## Screening of crystals of space group F-43m: density of states near the Fermi level and Fermi velocity

Calculations with r2SCAN+rVV10 in VASP 6.6.1 provided the density of states near the Fermi level and Fermi velocity of 10 crystals of space group F-43m, which are presented in the following table. The geometries were taken from an earlier relaxation with PBE. The column for mean atomic mass is derived from the chemical formulae rather than from the calculations.

```
crystal   mean atomic mass (u)  DOS within 0.2 eV of the Fermi level (states/eV per atom)  mean Fermi velocity (×10⁵ m/s)
Cu2AuSn                  110.7                                                      0.230                          11.477
Mn2CoSn                   71.9                                                      0.321                           5.693
AlNiCuAg                  64.3                                                      0.422                           8.185
NiCuPdSn                  86.8                                                      0.472                           7.415
AlNiCuPt                  86.1                                                      0.487                           6.598
GaNiCuPd                  74.6                                                      0.528                           5.670
TiAlAgRu                  70.9                                                      0.679                           4.030
TiCu2Au                   93.0                                                      0.793                           3.377
TaAlAgRu                 104.2                                                      0.900                           2.717
Mn2CoGe                   60.4                                                      0.940                           2.842
```

On the whole, a higher Fermi velocity is accompanied by a lower density of states near the Fermi level. One departure from the trend concerns NiCuPdSn and Mn2CoSn. With 7.415 ×10⁵ m/s against 5.693 ×10⁵ m/s, NiCuPdSn has the higher Fermi velocity, but its density of states near the Fermi level (0.472 states/eV per atom) is higher than that of Mn2CoSn (0.321 states/eV per atom).